### Calculated mean nearest-neighbour distance, formation energy and density for crystals of space group P-3m1

For 11 crystals of space group P-3m1, the mean nearest-neighbour distance, formation energy and density were calculated with PBE, using VASP 6.6.1, and are listed in the table. The column for mean atomic mass needs no calculation, since the formula determines it.

| crystal | mean nearest-neighbour distance (Å) | mean atomic mass (u) | formation energy (eV/atom) | density (g/cm³) |
|---|---|---|---|---|
| NbAl5 | 2.82 | 37.97 | -0.03 | 3.7 |
| HfMnIn2Si2 | 2.79 | 86.54 | 0.24 | 7.8 |
| Ag3Bi2PS6 | 2.73 | 80.41 | -0.08 | 6.4 |
| ScAl2Ru3 | 2.62 | 67.02 | -0.59 | 7.6 |
| Al2Co | 2.57 | 37.63 | -0.03 | 4.4 |
| TaNbCo4 | 2.50 | 84.93 | -0.18 | 11.1 |
| Sn2C | 2.41 | 83.14 | 0.93 | 6.0 |
| NaNbO2 | 2.18 | 36.97 | -1.68 | 5.2 |
| Al2SnPbO6 | 1.95 | 47.59 | -1.94 | 6.3 |
| ZnCu2SnO4 | 1.91 | 46.90 | -0.84 | 5.7 |
| Mg2SiO4 | 1.74 | 20.10 | -2.51 | 3.1 |

At 2.82 Å, the mean nearest-neighbour distance of NbAl5 is the largest in the set. At the other end is Mg2SiO4, with 1.74 Å. On the whole, the formation energy and the mean nearest-neighbour distance rise together: a higher formation energy mostly goes with a larger mean nearest-neighbour distance. For Sn2C and Ag3Bi2PS6, the relation is reversed. The formation energy of Sn2C is higher (0.93 eV/atom against -0.08 eV/atom), but its mean nearest-neighbour distance is smaller (2.41 Å against 2.73 Å).